### Computed mean nearest-neighbour distance, surface energy, density of states near the Fermi level and band gap in films with (110) faces that contain sulfur

For 9 films with (110) faces that contain sulfur I calculated the mean nearest-neighbour distance, surface energy, density of states near the Fermi level and band gap with PBEsol, using VASP 6.6.1. The results are in the table.

| crystal | crystal structure | film | mean nearest-neighbour distance (Å) | surface energy (J/m²) | DOS within 0.2 eV of the Fermi level (states/eV per atom) | band gap (eV) |
|---|---|---|---|---|---|---|
| EuS(110) | rock salt | 12.1 Å | 2.8056 | 1.07 | 1.573 | 0.00 |
| ThS(110) | rock salt | 10.0 Å | 2.7939 | 1.45 | 0.932 | 0.00 |
| CeS(110) | rock salt | 9.9 Å | 2.7599 | 1.43 | 3.110 | 0.00 |
| LuS(110) | rock salt | 9.4 Å | 2.6101 | 1.25 | 0.691 | 0.00 |
| Ta4SeS(110) | P4mm | 4.7 Å | 2.5660 | 1.67 | 0.854 | 0.00 |
| ScS(110) | rock salt | 10.9 Å | 2.5200 | 1.09 | 0.467 | 0.00 |
| TaReTe2S2(110) | Imm2 | 15.3 Å | 2.4791 | 0.59 | 0.460 | 0.00 |
| PtReTe2S2(110) | Imm2 | 15.3 Å | 2.4299 | 0.45 | 0.411 | 0.00 |
| NiS2(110) | Pa-3 | 7.8 Å | 2.1239 | 0.72 | 0.689 | 0.00 |

Of all the crystals in the table, Ta4SeS(110) came out with the highest surface energy, 1.67 J/m², while PtReTe2S2(110) came out with the lowest surface energy, 0.45 J/m². Crystals with a higher density of states near the Fermi level mostly had a higher surface energy as well. One exception was EuS(110): its density of states near the Fermi level was higher than that of LuS(110) (1.573 states/eV per atom against 0.691 states/eV per atom), yet its surface energy was lower (1.07 J/m² against 1.25 J/m²). I found a further exception in CeS(110) compared with Ta4SeS(110). The density of states near the Fermi level of CeS(110) was higher (3.110 states/eV per atom vs. 0.854 states/eV per atom), but the surface energy of CeS(110) was lower (1.43 J/m² vs. 1.67 J/m²). ScS(110) and TaReTe2S2(110) had nearly the same density of states near the Fermi level (0.467 states/eV per atom and 0.460 states/eV per atom) but clearly different surface energy: 1.09 J/m² against 0.59 J/m².